# Calculated values for crystals of space group I-4m2, density, formation energy and volume per atom

The following table gives calculated density, formation energy and volume per atom for 10 crystals of space group I-4m2. The calculations used AM05 and were carried out in SIESTA. The mean atomic mass in the table is not a calculated result. It follows directly from the formula.

| crystal | density (g/cm³) | mean atomic mass (u) | formation energy (eV/atom) | volume per atom (Å³) |
|---|---|---|---|---|
| NbAlO4 | 4.41 | 31 | -2.8324 | 11.54 |
| MgZn4O5 | 5.09 | 37 | -1.6823 | 11.93 |
| NaLu2CuO4 | 8.27 | 63 | -2.5141 | 12.56 |
| Ti4CN | 4.74 | 36 | -1.1186 | 12.70 |
| NaLu2AgO4 | 8.52 | 68 | -2.5011 | 13.27 |
| Ga5AsN4 | 5.92 | 48 | -0.4015 | 13.44 |
| CuAg2Sn | 9.83 | 99 | 0.0496 | 16.80 |
| Ga5Sb4As | 5.39 | 91 | -0.1653 | 28.03 |
| In3Sb2As | 5.53 | 110 | -0.1249 | 33.17 |
| ZnHg4Te5 | 7.22 | 151 | -0.1940 | 34.65 |

In most rows, a higher formation energy is paired with a larger volume per atom. Treat this as a tendency, not a rule. CuAg2Sn and ZnHg4Te5 go against this tendency. The formation energy of CuAg2Sn (0.0496 eV/atom) is higher than that of ZnHg4Te5 (-0.1940 eV/atom), yet its volume per atom (16.80 Å³) is smaller than the volume per atom of ZnHg4Te5 (34.65 Å³). Of the crystals listed, CuAg2Sn has the highest formation energy (0.0496 eV/atom) and NbAlO4 has the lowest formation energy (-2.8324 eV/atom).